### Band gaps for a set of crystals of space group Cm that contain nitrogen

The following values of band gaps were calculated for 19 crystals of space group Cm that contain nitrogen with PBEsol, using GPAW 26.7.0. Prior to these calculations, the structures were relaxed with r2SCAN. No calculation is involved in the mean atomic mass, which is determined by the formula.

| crystal | band gap (eV) | mean atomic mass (u) |
|---|---|---|
| ScAl2Ga3N6 | 2.72 | 32.7 |
| Ti3N2O3 | 1.57 | 27.5 |
| ScAl3N4 | 3.41 | 22.7 |
| ScAl2Ga2InN6 | 1.99 | 36.4 |
| AlGa2In3N6 | 0.97 | 49.6 |
| ZrHfTi2N4 | 0.00 | 52.7 |
| Ta5NbC2N4 | 0.00 | 89.8 |
| Ga4B2As3N3 | 0.00 | 47.3 |
| Al5InN6 | 2.61 | 27.8 |
| Ta3NbN4O4 | 1.97 | 63.0 |
| WMo2N3 | 0.00 | 69.6 |
| Hf2Ti2CN3 | 0.00 | 63.3 |
| Sc5InN6 | 1.07 | 35.3 |
| AlIn3N4 | 0.37 | 53.4 |
| Ta4Nb2N3 | 0.00 | 105.7 |
| Hf5P2CN2 | 0.00 | 99.4 |
| NbW2CN2 | 0.00 | 83.4 |
| AlGaIn2N4 | 0.72 | 47.8 |
| AlGaIn4N6 | 0.64 | 53.3 |

Where the mean atomic mass is higher, the band gap is usually smaller. The tendency does not hold for Ta3NbN4O4 and Ga4B2As3N3. Although Ta3NbN4O4 has the higher mean atomic mass, 63.0 u compared with 47.3 u, its band gap of 1.97 eV is larger than the 0.00 eV of Ga4B2As3N3. Averaged over the 4 crystals that contain scandium, the band gap is 2.30 eV, against 0.59 eV for the rest.

The band gaps from PBEsol are, as a rule, underestimates of the measured values.